Results table: density and volume per atom of crystals that contain aluminium

Calculated with MACE-MPA-0 in MACE, the density and volume per atom of 10 crystals that contain aluminium are collected in the table below. Mean atomic mass in the table comes from the chemical formula, not from the calculations.

| crystal | structure | density (g/cm³) | mean atomic mass (u) | volume per atom (Å³) |
|---|---|---|---|---|
| AlW | Cmm2 | 11.3 | 105.41 | 15.5 |
| BaAlGe | P-6m2 | 4.6 | 78.98 | 28.5 |
| AlAgGe | half-Heusler | 5.8 | 69.16 | 19.8 |
| CrAlMo | I4mm | 6.8 | 58.31 | 14.3 |
| Nb2Al3Co3 | P-4m2 | 6.6 | 55.44 | 13.8 |
| AlGa2SbN2 | Cm | 4.9 | 52.70 | 18.0 |
| NbAl3 | Cu3Au type | 4.5 | 43.46 | 15.9 |
| TiAl2Ni | I4/mmm | 4.8 | 40.13 | 13.8 |
| LaYAl2O6 | R-3 | 5.8 | 37.78 | 10.8 |
| Sc3AlInN5 | Imm2 | 5.1 | 34.67 | 11.2 |

As a general tendency, a higher mean atomic mass goes with a larger volume per atom in this table. Against the tendency, AlW shows a higher mean atomic mass than AlAgGe (105.41 u vs. 69.16 u), while its volume per atom is smaller (15.5 Å³ vs. 19.8 Å³). The largest volume per atom in the table belongs to BaAlGe (28.5 Å³), the smallest to LaYAl2O6 (10.8 Å³).